I calculated the effective hole mass and formation energy of 10 crystals of three elements with MS-B86bl in VASP 6.6.1, and the results are in the table below. I added the mean atomic mass for comparison. It comes from the formula, not from the calculations.

| crystal | hole mass (mₑ) | mean atomic mass (u) | formation energy (eV/atom) |
|---|---|---|---|
| Zn3Te2Se (Imm2) | 0.22 | 88 | −0.49 |
| Al6SbP5 (P3m1) | 0.29 | 37 | −0.55 |
| CaSiAs2 (I-42d) | 0.31 | 55 | −0.58 |
| B4AsP3 (Cm) | 0.36 | 26 | −0.36 |
| Ca3SeS2 (P-3m1) | 0.57 | 44 | −2.13 |
| Sr3SeS2 (P-3m1) | 0.62 | 68 | −2.15 |
| Ba3SeS2 (P-3m1) | 0.71 | 93 | −2.16 |
| LiNbS3 (R3c) | 0.84 | 39 | −0.86 |
| Si3SnO8 (Pmmm) | 1.42 | 28 | −2.11 |
| Hg3PbS4 (P-43m) | 1.48 | 117 | −0.09 |

The smallest effective hole mass belongs to Zn3Te2Se, at 0.22 mₑ. The largest belongs to Hg3PbS4, at 1.48 mₑ. In this table, the formation energy and the effective hole mass are not related in any clear way. The effective hole mass rises steadily along the series Ca3SeS2 0.57 mₑ, Sr3SeS2 0.62 mₑ, Ba3SeS2 0.71 mₑ, in which one element descends its group of the periodic table.